Table of band gaps for crystals of space group P-3m1 that contain oxygen

The band gaps of 11 crystals of space group P-3m1 that contain oxygen were calculated with PBEsol, using FLEUR, and are given in the table. The mean atomic mass column comes from the formula, not from the calculations.

| crystal | mean atomic mass (u) | band gap (eV) |
|---|---|---|
| BaAg2O2 | 77.0 | 0.00 |
| Gd2SO2 | 75.7 | 1.99 |
| Hf2VO6 | 56.0 | 0.00 |
| In2O3 | 55.5 | 0.67 |
| LaYO3 | 55.2 | 3.86 |
| Y2SO2 | 48.4 | 2.89 |
| Li2TaO2 | 45.4 | 0.00 |
| Ti4Al2CO | 34.2 | 0.00 |
| LaScAl2O6 | 33.4 | 3.55 |
| YScAl2O6 | 28.4 | 3.87 |
| LiTiO2 | 21.7 | 0.00 |

Here mean atomic mass says little about band gap.

Band gaps from PBEsol are usually smaller than measured ones.